The table below lists maximum atomic spin moment and maximum gap near the Fermi level for 20 point defects in crystals that contain silver, all calculated with HSE06 in VASP. All structures were first relaxed with r2SCAN.

```
crystal	crystal structure	defect	max. spin moment of an atom (μB)	max. gap near the Fermi level (eV)
CdCuAgSiTe4	I-4	Bi-doped, cell of 40 atoms	0.14	0.650
In5AgSe4S4	P-42m	Zn-doped, cell of 28 atoms	0.17	0.756
Ag3SeNO3	R3c	Sn-doped, cell of 32 atoms	0.31	0.892
Mg2InAgTe4	I-42m	Pb-doped, cell of 40 atoms	0.15	0.910
InAg2BiS4	Pmn2_1	Sn-doped, cell of 32 atoms	0.18	0.915
Cs2AgBiBr6	Fm-3m	Te-doped, cell of 30 atoms	0.41	0.936
TaCr3Ag2S8	R-3m	S vacancy (next to 1 Ag and 3 Cr), cell of 27 atoms	3.13	1.005
AgGaS2	I-42d	25% Pt	0.59	1.137
Ga2Ag2TeS3	C2	P-doped, cell of 32 atoms	0.21	1.166
Mg2InAgS4	I-42m	5% Bi	0.34	1.183
BeAg2SiS4	I-4	Sb-doped, cell of 40 atoms	0.14	1.234
ZnAg2SiS4	Pc	As-doped, cell of 32 atoms	0.29	1.463
Cu2AgPS4	I-42m	Mn-doped, cell of 32 atoms	3.95	1.664
Ag2SO3	P2_1/c	Ga-doped, cell of 48 atoms	0.29	1.770
Na3AgS2	Ibam	S-on-Ag antisite, cell of 24 atoms	0.31	2.005
NaAgCl2	P3m1	11.1% Cd	0.36	2.045
AgBC4N4	P-43m	Se-doped, cell of 40 atoms	0.40	2.971
AgIO3	P6_3	16.7% W	0.07	3.019
AgHF2	R-3m	Ag vacancy, cell of 31 atoms	0.24	3.047
AlAgSiO4	I-4	Ga-doped, cell of 35 atoms	0.13	3.434
```

Across these crystals, maximum atomic spin moments and maximum gaps near the Fermi level vary without evident connection.